This table gives calculated values of the density, band gap and lattice parameter a for 16 crystals of space group P3m1 that contain phosphorus. The calculations used WC and were carried out in GPAW. The mean atomic mass given in the table is not a result of the calculations. It follows directly from the chemical formula.

| crystal | density (g/cm³) | band gap (eV) | mean atomic mass (u) | a (Å) |
|---|---|---|---|---|
| In2SbP | 5.3 | 0.0 | 95.6 | 4.361 |
| In3As2P | 5.4 | 0.0 | 87.5 | 4.249 |
| GaInSbP | 5.2 | 0.0 | 84.3 | 4.204 |
| Mg3AsP | 2.9 | 1.0 | 35.8 | 4.202 |
| AlGaSbP | 4.2 | 0.0 | 62.4 | 4.097 |
| GaInAsP | 5.0 | 0.0 | 72.6 | 4.068 |
| AlGa2SbP2 | 4.2 | 0.0 | 58.4 | 4.020 |
| Ga3As2P | 4.9 | 0.7 | 65.0 | 3.973 |
| Al3As2P | 3.3 | 1.3 | 43.6 | 3.968 |
| ScInPN | 4.4 | 0.6 | 51.2 | 3.794 |
| IrPbAsP | 8.8 | 0.0 | 126.3 | 3.694 |
| RhPbAsP | 7.4 | 0.0 | 104.0 | 3.672 |
| Ga3P2N | 4.5 | 0.0 | 47.5 | 3.668 |
| InBP2 | 4.4 | 0.0 | 46.9 | 3.601 |
| RuPbAsP | 7.5 | 0.0 | 103.5 | 3.592 |
| GaBPN | 4.4 | 0.4 | 31.4 | 3.199 |

In the present set, the mean atomic mass offers no clear indication of the lattice parameter a. The largest lattice parameter a in the table belongs to In2SbP, with 4.361 Å. The smallest lattice parameter a is that of GaBPN, with 3.199 Å.